Below, formation energy and mean nearest-neighbour distance for 10 crystals that contain silver. All of it was calculated in VASP 6.6.1 at the r2SCAN level.

```
crystal,formation energy (eV/atom),mean nearest-neighbour distance (Å)
CoAg2Sn (Heusler),0.4396,2.8032
In3Ag3PbSb (Pm),0.0258,2.8310
InAg (Imma),0.0131,2.8415
Zn7Ag (P-6m2),-0.0178,2.7095
SrAg2Ge2 (I4/mmm),-0.3653,2.7290
Zr4Ag4Si3Ge5 (I4mm),-0.3664,2.7199
Y3ZnAg2 (P-3m1),-0.3693,3.0869
ZrAgGe2 (P4/nmm),-0.3939,2.7595
Ba3AgN (P6_3/mmc),-0.4283,2.9125
Na3AgGe2S6 (P1),-0.8085,2.3608
```

Knowing the formation energy here tells you little about the mean nearest-neighbour distance. Split the table: the 4 crystals that contain germanium average -0.4835 eV/atom in formation energy, the remaining ones -0.0562 eV/atom.